Crystals that contain molybdenum: shear modulus and Debye temperature

The table below lists the shear modulus and Debye temperature of 8 crystals that contain molybdenum. All values were calculated with r2SCAN in the unnamed code.

```
crystal            shear modulus (GPa)  elastic Debye temperature (K)
MoC (NiAs type)                    223                          769.2
ThMoB4 (Cmmm)                      193                          673.3
WMo2Si6 (C222)                     166                          650.2
TiNbMoC2 (R3m)                     140                          637.5
Mo3Ge (Pm-3n)                      129                          483.7
NbWMo2 (P2/m)                      114                          406.0
AlRu2Mo (Heusler)                   98                          441.7
AgMo3 (P4/mmm)                      68                          342.1
```

The Debye temperature ranges from 342.1 K for AgMo3 to 769.2 K for MoC. The shear modulus and the Debye temperature tend to increase together. The tendency does not hold for NbWMo2 and AlRu2Mo. Of the two, NbWMo2 has the higher shear modulus, at 114 GPa compared with 98 GPa. Its Debye temperature, however, is lower: 406.0 K compared with 441.7 K.